## Crystals that contain oxygen: Young's modulus and minimum optical phonon frequency

I ran SevenNet-0 calculations in SevenNet 0.13.0 for 9 crystals that contain oxygen. The table gives their Young's modulus and minimum optical phonon frequency. Unlike the other columns, the mean atomic mass is fixed by the formula.

```json
[
  {"crystal": "La3Si2N3O4", "structure": "I-4m2", "Young's modulus (GPa)": 239.50, "min. optical phonon at Γ (cm⁻¹)": 91.0, "mean atomic mass (u)": 48},
  {"crystal": "WO3", "structure": "P4/nmm", "Young's modulus (GPa)": 238.13, "min. optical phonon at Γ (cm⁻¹)": -33.1, "mean atomic mass (u)": 58},
  {"crystal": "ZrHf3O8", "structure": "P2/m", "Young's modulus (GPa)": 233.29, "min. optical phonon at Γ (cm⁻¹)": 72.2, "mean atomic mass (u)": 63},
  {"crystal": "Mg2SiSnO6", "structure": "R3", "Young's modulus (GPa)": 202.84, "min. optical phonon at Γ (cm⁻¹)": 184.3, "mean atomic mass (u)": 29},
  {"crystal": "Ba2Zr3PbO9", "structure": "P4/mmm", "Young's modulus (GPa)": 202.31, "min. optical phonon at Γ (cm⁻¹)": -102.7, "mean atomic mass (u)": 60},
  {"crystal": "HfTaO4", "structure": "P2_1/c", "Young's modulus (GPa)": 159.98, "min. optical phonon at Γ (cm⁻¹)": -32.8, "mean atomic mass (u)": 71},
  {"crystal": "Zn2SiO4", "structure": "Pbam", "Young's modulus (GPa)": 143.35, "min. optical phonon at Γ (cm⁻¹)": 47.6, "mean atomic mass (u)": 32},
  {"crystal": "Li2ScInO4", "structure": "I-4m2", "Young's modulus (GPa)": 134.50, "min. optical phonon at Γ (cm⁻¹)": 135.1, "mean atomic mass (u)": 30},
  {"crystal": "Cu5Pb2O6", "structure": "P-31m", "Young's modulus (GPa)": 30.56, "min. optical phonon at Γ (cm⁻¹)": 43.5, "mean atomic mass (u)": 64}
]
```

The minimum optical phonon frequency ranges from −102.7 cm⁻¹ for Ba2Zr3PbO9 to 184.3 cm⁻¹ for Mg2SiSnO6. Minimum optical phonon frequency and mean atomic mass mostly move in opposite directions. Where the minimum optical phonon frequency is higher, the mean atomic mass is usually lower. Against this, ZrHf3O8 has a higher minimum optical phonon frequency than WO3 (72.2 cm⁻¹ against −33.1 cm⁻¹). Its mean atomic mass, 63 u, is higher than that of WO3, 58 u. A phonon frequency below zero in the table is really an imaginary frequency. That means the structure would not stay in this form.